This table holds calculated band gap, ionisation energy, mean nearest-neighbour distance and layer spacing for 7 sheets that contain lead. The method was PBE+D3(BJ), run in VASP 6.6.1.

```
crystal,form,band gap (eV),ionisation energy (eV),mean nearest-neighbour distance (Å),layer spacing (Å)
SnPbO2,4 layers,0.787,4.7,2.2797,5.04
MnPbI2Cl2,2 layers,1.843,5.9,2.7478,6.45
SnPbI6,2 layers,0.738,6.1,2.9455,6.61
SrPbI2Br2,2 layers,2.830,6.6,3.1176,6.81
MgPb3I8,2 layers,2.522,6.1,3.1049,6.96
PbI2,"parallel, I over a deeper I",2.443,6.3,3.2422,7.01
SnPb3I8,2 layers,2.158,6.0,3.2213,7.07
```

The ionisation energy tends to follow the band gap. It is mostly higher where the band gap is larger. MnPbI2Cl2 and SnPbI6 break the tendency. With 1.843 eV, the band gap of MnPbI2Cl2 is larger than the 0.738 eV of SnPbI6. Its ionisation energy, 5.9 eV, is lower than the 6.1 eV of SnPbI6.

The band gap ranges from 0.738 eV for SnPbI6 to 2.830 eV for SrPbI2Br2. Averaged over the 3 crystals that contain tin, the band gap is 1.228 eV. Averaged over the others, it is 2.409 eV.